# Computed band gap, density and mean nearest-neighbour distance for crystals of three elements

The table lists the band gap, density and mean nearest-neighbour distance of 14 crystals of three elements, calculated with AM05 in SIESTA. The mean atomic mass comes from the formula, not from the calculations.

\begin{tabular}{lrrrrr}
\hline
crystal & structure & band gap (eV) & mean atomic mass (u) & density (g/cm³) & mean nearest-neighbour distance (Å) \\
\hline
CaSO4 & I4\_1/a & 5.875 & 23 & 3.289 & 1.66 \\
Na2SiO3 & Cmc2\_1 & 3.999 & 20 & 2.581 & 1.86 \\
ScGaO3 & R3c & 3.707 & 33 & 5.033 & 1.97 \\
RbCdF3 & cubic perovskite & 3.200 & 51 & 4.789 & 2.41 \\
MgZnO2 & R-3m & 2.598 & 30 & 5.255 & 2.12 \\
Al3InP4 & Amm2 & 1.346 & 40 & 3.027 & 2.40 \\
Mn3NiF8 & P2/m & 0.617 & 31 & 4.280 & 2.04 \\
Ca3BiP & P-6m2 & 0.280 & 72 & 3.334 & 2.88 \\
MoSiC2 & P3m1 & 0.000 & 37 & 5.364 & 1.92 \\
ZrHfSe4 & I-4m2 & 0.000 & 98 & 6.304 & 2.64 \\
Cr2MoO9 & P4/mmm & 0.000 & 29 & 3.866 & 1.81 \\
GaCu3N & Pm-3m & 0.000 & 55 & 7.516 & 2.13 \\
BaBiO3 & C2/m & 0.000 & 79 & 7.725 & 2.29 \\
ZnAl4Cu & I422 & 0.000 & 39 & 4.338 & 2.55 \\
\hline
\end{tabular}

- Where the mean nearest-neighbour distance is larger, the mean atomic mass is mostly higher too.
- A counterexample is MgZnO2, whose mean nearest-neighbour distance of 2.12 Å is larger than the 1.92 Å of MoSiC2, while its mean atomic mass, 30 u, is lower than the 37 u found for MoSiC2.
- Of the crystals listed, Ca3BiP has the largest mean nearest-neighbour distance, at 2.88 Å, and CaSO4 the smallest mean nearest-neighbour distance, at 1.66 Å.